## Table of density of states near the Fermi level and work function: films that contain tantalum

This table holds the density of states near the Fermi level and work function of 12 films that contain tantalum. All values were computed in VASP at the RPBE level. The crystal structures were relaxed beforehand with PBE, a different method from the one used for these values.

| crystal | crystal structure | film | DOS within 0.2 eV of the Fermi level (states/eV per atom) | work function (eV) |
|---|---|---|---|---|
| TaW(010) | Cmmm | 13.9 Å | 0.9 | 4.637 |
| TaPtWSi2Ge(100) | – | 8 Å, Pt at the surface | 0.7 | 4.652 |
| Ta2AsP(010) | Imm2 | 8.5 Å | 0.7 | 4.590 |
| Ta2WSi6(001) | – | 13 Å, Ta at the surface | 0.6 | 3.955 |
| TaVWSi6(001) | – | 13 Å, V at the surface | 0.6 | 4.189 |
| TaNbWSi6(001) | – | 13 Å, Nb at the surface | 0.5 | 3.848 |
| TiTaSi3Ge(100) | C2 | 8.5 Å | 0.5 | 4.122 |
| TaNbWC3(010) | Imm2 | 6.7 Å | 0.5 | 3.585 |
| Ta2WMoSi8(010) | Cmm2 | 12.0 Å | 0.5 | 4.233 |
| TaCo3Ir3Si3Ge2(100) | – | 14 Å, Ta at the surface | 0.5 | 3.914 |
| HfTaWSi6(001) | – | 13 Å, Hf at the surface | 0.4 | 3.264 |
| TaNbC2(11-20) | R-3m | 9.5 Å | 0.4 | 3.727 |

In most cases a crystal whose density of states near the Fermi level is higher than another's also has a work function that is larger. This does not hold for Ta2WSi6(001) against Ta2WMoSi8(010). With 0.6 states/eV per atom its density of states near the Fermi level is higher than the 0.5 states/eV per atom of Ta2WMoSi8(010), but its work function is smaller: 3.955 eV compared with 4.233 eV.